### Computed mean nearest-neighbour distance and density of crystals of space group P-62m that contain aluminium

The mean nearest-neighbour distance and density shown here for 19 crystals of space group P-62m that contain aluminium were obtained by calculation, with r2SCAN as the method and the unnamed code as the program. Unlike the other columns, the mean atomic mass needs no calculation beyond the chemical formula.

| crystal | mean atomic mass (u) | mean nearest-neighbour distance (Å) | density (g/cm³) |
|---|---|---|---|
| Zr3Al3Cu2Pd | 65 | 2.61 | 6.42 |
| AlCu5 | 57 | 2.55 | 8.05 |
| Al2Pd | 53 | 2.60 | 5.93 |
| AlAg5 | 94 | 2.84 | 9.30 |
| Zr3Al3Ag2Pd | 75 | 2.68 | 6.81 |
| Al | 27 | 2.75 | 2.75 |
| Zr3Al3Cu2Pt | 75 | 2.62 | 7.38 |
| Sc3Al3Ga2Ru | 51 | 2.66 | 4.79 |
| Zr3Al3PdIr2 | 94 | 2.67 | 8.96 |
| Zr3Al3NiCu2 | 60 | 2.57 | 6.13 |
| Sc3Al3Ga2Ir | 61 | 2.66 | 5.75 |
| Zr3Al3Cu2Rh | 65 | 2.60 | 6.42 |
| AlAu5 | 169 | 2.84 | 16.45 |
| Zr3Al3PdRh2 | 74 | 2.66 | 7.11 |
| AlRu5 | 89 | 2.66 | 10.83 |
| Al2Ir | 82 | 2.57 | 9.44 |
| Sc3Al3Ga2Pt | 61 | 2.67 | 5.76 |
| Al2Ni | 38 | 2.49 | 4.76 |
| Sc3Al3Ga2Ni | 46 | 2.61 | 4.49 |

Of all the crystals listed, AlAu5 has the highest density (16.45 g/cm³) and Al the lowest (2.75 g/cm³). The density and the mean atomic mass tend to move together. A higher density usually comes with a higher mean atomic mass, but not in every case. AlCu5 does not fit this tendency: its density is higher than that of Zr3Al3Cu2Pd (8.05 g/cm³ against 6.42 g/cm³), yet its mean atomic mass is lower (57 u against 65 u). Density is the mean atomic mass over the volume per atom. The atoms of Zr3Al3Cu2Pd are heavier than those of AlCu5, but the volume per atom is larger by more, 16.9 Å³ against 11.8 Å³, and so Zr3Al3Cu2Pd ends up less dense.